# Defect formation energy, maximum shift of a host atom, outward shift of the neighbours and maximum atomic spin moment of point defects in crystals that contain tin from calculation

Using the unnamed code with PBE, we calculated the defect formation energy, maximum shift of a host atom, outward shift of the neighbours and maximum atomic spin moment of 10 point defects in crystals that contain tin, and the results are collected in the table.

| crystal | crystal structure | defect | defect formation energy (eV) | max. shift of a host atom (Å) | mean outward shift of neighbours (Å) | max. spin moment of an atom (μB) |
|---|---|---|---|---|---|---|
| SiGeSnN4 | Pm | Sn vacancy (site 1 of 2), cell of 27 atoms | 6.5 | 0.51 | -0.22 | 0.684 |
| Hf2SiSnO8 | I-4m2 | Hf vacancy (4-fold site), cell of 47 atoms | 16.4 | 0.38 | -0.13 | 0.348 |
| Cs2SnI6 | Fm-3m | Sn vacancy, cell of 35 atoms | 4.9 | 0.12 | -0.02 | 0.532 |
| GeSnO4 | Cmmm | Sn vacancy, cell of 23 atoms | 10.3 | 0.16 | 0.06 | 0.668 |
| SiGe2Sn3N8 | Pm | Sn vacancy (site 1 of 3), cell of 27 atoms | 7.5 | 0.38 | 0.10 | 0.616 |
| LiInSnO4 | Pmc2_1 | Li vacancy, cell of 27 atoms | 4.7 | 0.21 | 0.13 | 0.466 |
| Cd2GeSnO6 | R3 | Sn vacancy, cell of 39 atoms | 8.8 | 0.74 | 0.13 | 0.317 |
| HfSnO4 | Cmmm | Hf vacancy, cell of 23 atoms | 16.7 | 0.18 | 0.16 | 0.645 |
| ZrHf2Si4SnO16 | Immm | Si vacancy (site 2 of 2), cell of 23 atoms | 11.9 | 0.63 | 0.30 | 0.840 |
| AlCuSnO4 | Imma | Sn-on-Al antisite, cell of 28 atoms | 4.0 | 0.36 | 0.31 | 0.104 |

At 0.74 Å, the maximum shift of a host atom of the Sn vacancy in Cd2GeSnO6 is the largest listed. The Sn vacancy in Cs2SnI6 sits at the other end with 0.12 Å. In this set, knowing the maximum shift of a host atom of a crystal says little about its defect formation energy. Averaged over the 4 crystals that contain silicon, the maximum shift of a host atom is 0.47 Å. For the rest, it is 0.29 Å.

Energies refer to neutral defects and to atoms exchanged with the pure elements.